The table below lists elastic constant C33, maximum zone-centre phonon frequency without LO shift and elastic constant C12 for 8 crystals that contain oxygen. All values were calculated with PET-OMat-S in UPET 0.3.1.

| crystal | structure | C33 (GPa) | max. phonon at Γ, no LO shift (cm⁻¹) | C12 (GPa) |
|---|---|---|---|---|
| NbVO4 | I4_1md | 346.10 | 785.2 | 28.5 |
| Na2PtO6 | R-3 | 132.56 | 774.1 | 48.6 |
| Sr2TiMnO6 | P4/mmm | 297.59 | 656.6 | 79.5 |
| Ca2VBO6 | R3 | 149.98 | 1080.9 | 99.9 |
| RbYV2O6 | P4/mmm | 373.12 | 780.3 | 115.4 |
| LaScO3 | P3m1 | 125.15 | 578.3 | 132.2 |
| CsYCr2O6 | P4/mmm | 280.09 | 556.2 | 142.9 |
| MnCuGe2O6 | R3 | 215.17 | 636.7 | 154.6 |

The elastic constant C12 ranges from 28.5 GPa for NbVO4 to 154.6 GPa for MnCuGe2O6. The elastic constant C12 and the maximum zone-centre phonon frequency without LO shift broadly move in opposite directions: where the elastic constant C12 is higher, the maximum zone-centre phonon frequency without LO shift is mostly lower. For Ca2VBO6 and Na2PtO6 the pattern is reversed: Ca2VBO6 leads in elastic constant C12 (99.9 GPa against 48.6 GPa), yet its maximum zone-centre phonon frequency without LO shift is higher (1080.9 cm⁻¹ against 774.1 cm⁻¹).

These results do not tell us if every crystal listed can be made. Some exist only on paper.